The table lists formation energy, effective electron mass and minimum direct gap for 9 crystals that contain lead. All values were obtained from PBE calculations in VASP.

```
crystal    structure  formation energy (eV/atom)  electron mass (mₑ)  minimum direct gap (eV)
Ca3PbF8        Pm-3m                      −3.530               1.110                    5.667
HfSnPb2O6        R3m                      −1.999               0.362                    3.000
LaNbPb2O6       Amm2                      −2.254               0.590                    2.939
HfPbO3          I4/m                      −2.534               0.404                    2.459
LaNbPb2O6       Pmm2                      −2.235               0.414                    2.124
TaPb2AsO6      Fm-3m                      −1.619               0.310                    1.138
Zn3PbTe4        P3m1                      −0.370               0.542                    1.128
La2SnPbS6       I4/m                      −1.052               0.877                    1.039
Si6PbC7        I-4m2                       0.061               0.333                    0.786
```

Where the formation energy is higher, the minimum direct gap is usually smaller. This does not hold for HfSnPb2O6 and HfPbO3: HfSnPb2O6 has the higher formation energy (−1.999 eV/atom against −2.534 eV/atom), but its minimum direct gap is larger (3.000 eV against 2.459 eV). Among all entries, Si6PbC7 has the highest formation energy at 0.061 eV/atom, while Ca3PbF8 has the lowest at −3.530 eV/atom.